The table holds the volume per atom, formation energy, density of states near the Fermi level and density of 21 crystals of space group R3m. All values are my own calculations with PBE, run in VASP 6.6.1.

\begin{tabular}{lrrrr}
\hline
crystal & volume per atom (Å³) & formation energy (eV/atom) & DOS within 0.2 eV of the Fermi level (states/eV per atom) & density (g/cm³) \\
\hline
Ba3Na2Sr3 & 55.595 & 0.0604 & 1.401 & 2.7 \\
AlB4P5 & 13.291 & -0.2881 & 0.097 & 2.8 \\
Si3Sn2C3 & 15.940 & 0.3928 & 0.216 & 4.7 \\
TiNbN2 & 12.918 & -1.0563 & 0.589 & 5.4 \\
AlIn4As3N2 & 22.491 & 0.0883 & 0.169 & 5.5 \\
CaZrCu2Sn2 & 21.804 & -0.4047 & 0.206 & 6.3 \\
Hg2AsCl & 32.345 & -0.1733 & 0.165 & 6.6 \\
AgSnTeSe & 25.874 & -0.2187 & 0.303 & 6.9 \\
NbCrCN & 10.053 & -0.5083 & 0.306 & 7.1 \\
Ti2V2WC5 & 9.763 & -0.5474 & 0.342 & 7.5 \\
CdPtAs2 & 25.162 & 0.0398 & 0.536 & 7.5 \\
Zr3HfCN3 & 12.270 & -1.5800 & 0.303 & 8.6 \\
HfTiC & 14.828 & -0.6795 & 0.617 & 8.9 \\
Cu3Pd3Sn2 & 15.618 & -0.2522 & 0.340 & 9.9 \\
ZnIn3Pt2 & 21.543 & -0.4248 & 0.430 & 10.3 \\
Hf2NbMoC4 & 11.629 & -0.6469 & 0.325 & 10.6 \\
Zn3GaAu3Sb & 18.909 & -0.0542 & 0.322 & 10.7 \\
ZrHf4PC4 & 13.657 & -1.0538 & 0.147 & 10.8 \\
Pd5GePb & 17.829 & -0.1602 & 0.600 & 10.8 \\
Hf2NbN2 & 13.414 & -1.3463 & 0.371 & 11.8 \\
AgPtRh3 & 15.039 & 0.0988 & 1.535 & 13.5 \\
\hline
\end{tabular}

Crystals with a higher formation energy mostly have a larger volume per atom as well, though not without exceptions. Compare Si3Sn2C3 with Hg2AsCl: the first has the higher formation energy (0.3928 eV/atom against -0.1733 eV/atom) and still the smaller volume per atom (15.940 Å³ against 32.345 Å³).